# Calculated maximum shift of a host atom, defect formation energy and outward shift of the neighbours of point defects in crystals that contain nitrogen

The following table contains maximum shift of a host atom, defect formation energy and outward shift of the neighbours for 10 point defects in crystals that contain nitrogen. The values were calculated with the unnamed plane-wave code at the PBE level.

```
crystal      crystal structure                                                      defect  max. shift of a host atom (Å)  defect formation energy (eV)  mean outward shift of neighbours (Å)
AlGaIn2N4                   Pm                                Al vacancy, cell of 31 atoms                          0.401                          8.82                                   0.3
AlGa3In2N6                P3m1                  Ga vacancy (site 1 of 3), cell of 35 atoms                          0.371                          6.98                                   0.3
Al3Ga2InN6                P3m1                  Ga vacancy (site 1 of 2), cell of 47 atoms                          0.213                          6.73                                   0.2
YGaIn2N4                    Cm                                Ga vacancy, cell of 31 atoms                          0.447                          6.36                                   0.4
Y2Al2GaInN6                 P1            In-on-Y antisite (site 1 of 2), cell of 36 atoms                          0.117                          3.09                                  -0.1
SrLiN                 P4_2/mmc                                 N vacancy, cell of 23 atoms                          0.130                          2.18                                   0.1
ZrTiN2O                     Cc                         Ti-on-Zr antisite, cell of 30 atoms                          0.148                          0.97                                  -0.1
V3Mn3Ga2N2               P-4m2  Mn-on-Ga antisite (next to 4 Mn and 8 V), cell of 40 atoms                          0.118                          0.73                                  -0.1
TaW2MoN4                  P3m1                          W-on-Mo antisite, cell of 32 atoms                          0.018                          0.22                                   0.0
ZrHf3N4                   Imm2                         Hf-on-Zr antisite, cell of 40 atoms                          0.019                          0.11                                   0.0
```

Among the crystals listed, the Ga vacancy in YGaIn2N4 has the largest maximum shift of a host atom, at 0.447 Å, and the W-on-Mo antisite in TaW2MoN4 the smallest, at 0.018 Å. Crystals with a higher defect formation energy tend to have a larger maximum shift of a host atom as well. This tendency is not followed by the Ga vacancy in AlGa3In2N6 and the Ga vacancy in YGaIn2N4. Although the Ga vacancy in AlGa3In2N6 has the higher defect formation energy (6.98 eV against 6.36 eV), its maximum shift of a host atom is smaller (0.371 Å against 0.447 Å). For the defect energies, neutral defects and exchange of atoms with the pure elements are assumed.